## Computed formation energy and lattice parameter c of crystals of space group I-42d that contain tellurium

Calculated values of the formation energy and lattice parameter c are reported for 8 crystals of space group I-42d that contain tellurium. All calculations were performed with the unnamed plane-wave code at the r2SCAN level.

| crystal | formation energy (eV/atom) | c (Å) |
|---|---|---|
| CaLa2Te4 | -1.871 | 9.8029 |
| NaGaTe2 | -0.721 | 10.6028 |
| AlAuTe2 | -0.348 | 12.2406 |
| GaAuTe2 | -0.267 | 12.2761 |
| TlCuTe2 | -0.176 | 12.6533 |
| InAuTe2 | -0.295 | 12.8712 |
| Tl2GeTe | 0.038 | 13.2448 |
| In2SnTe | -0.236 | 13.3973 |

A higher formation energy is generally accompanied by a larger lattice parameter c, although the trend is not strict. An exception is provided by GaAuTe2 and InAuTe2: GaAuTe2 has the higher formation energy (-0.267 eV/atom against -0.295 eV/atom), yet its lattice parameter c is smaller (12.2761 Å against 12.8712 Å). For the series AlAuTe2 12.2406 Å, GaAuTe2 12.2761 Å, InAuTe2 12.8712 Å, obtained by moving one element down its group, each step is accompanied by an increase in lattice parameter c. The upper end of the lattice parameter c range is occupied by In2SnTe (13.3973 Å) and the lower end by CaLa2Te4 (9.8029 Å).